The table lists Debye temperature and Poisson's ratio for 7 crystals of space group Pc, calculated with PET-MAD-S 1.6 in UPET 0.3.1.

| crystal | elastic Debye temperature (K) | Poisson's ratio |
|---|---|---|
| Ru2SnSeS2 | 424 | 0.2239 |
| Cu3AsSe4 | 188 | 0.3549 |
| TaNbN2 | 651 | 0.1814 |
| HfNbO4 | 504 | 0.3136 |
| HfTiSe4 | 273 | 0.3160 |
| ZrWTe4 | 181 | 0.3668 |
| ZrWO4 | 465 | 0.3271 |

Values of Debye temperature run from 181 K (ZrWTe4) up to 651 K (TaNbN2). Where the Debye temperature is higher, the Poisson's ratio is usually lower. This does not hold for HfNbO4 and Ru2SnSeS2. Although HfNbO4 has the higher Debye temperature (504 K against 424 K), its Poisson's ratio of 0.3136 is higher than the 0.2239 of Ru2SnSeS2. Averaged over the 3 crystals that contain selenium, the Debye temperature is 295 K. For the rest it is 450 K.